### Table of surface energy and minimum direct gap for films with (010) faces

Below are surface energy and minimum direct gap of 9 films with (010) faces. We calculated them with VASP at the PBE level.

| crystal | crystal structure | film | surface energy (J/m²) | minimum direct gap (eV) |
|---|---|---|---|---|
| ZrTiO4(010) | Pc | 5.0 Å | 0.7 | 3.2 |
| AlGa3As2P2(010) | Cm | 9.9 Å | 0.7 | 1.2 |
| Cs2Rb2Se3S3(010) | Cm | 11.9 Å | 0.2 | 1.1 |
| Sc2TiSiO7(010) | Cm | 8.8 Å | 1.1 | 3.8 |
| AlGaInBSb4(010) | Cm | 8.5 Å | 0.3 | 1.0 |
| AlGaInAs3(010) | Cm | 4.2 Å | 0.4 | 1.8 |
| Mg2ZnO3(010) | Immm | 6.4 Å | 0.8 | 2.3 |
| Ga5SbAs4(010) | Cm | 4.1 Å | 0.4 | 1.6 |
| In2Te2S(010) | Cm | 8.5 Å | 0.2 | 1.3 |

The minimum direct gap tends to follow the surface energy. Higher values of one mostly come with higher values of the other. Compare AlGa3As2P2(010) (surface energy 0.7 J/m², minimum direct gap 1.2 eV) with AlGaInAs3(010) (surface energy 0.4 J/m², minimum direct gap 1.8 eV). Here the crystal with the higher surface energy has the smaller minimum direct gap.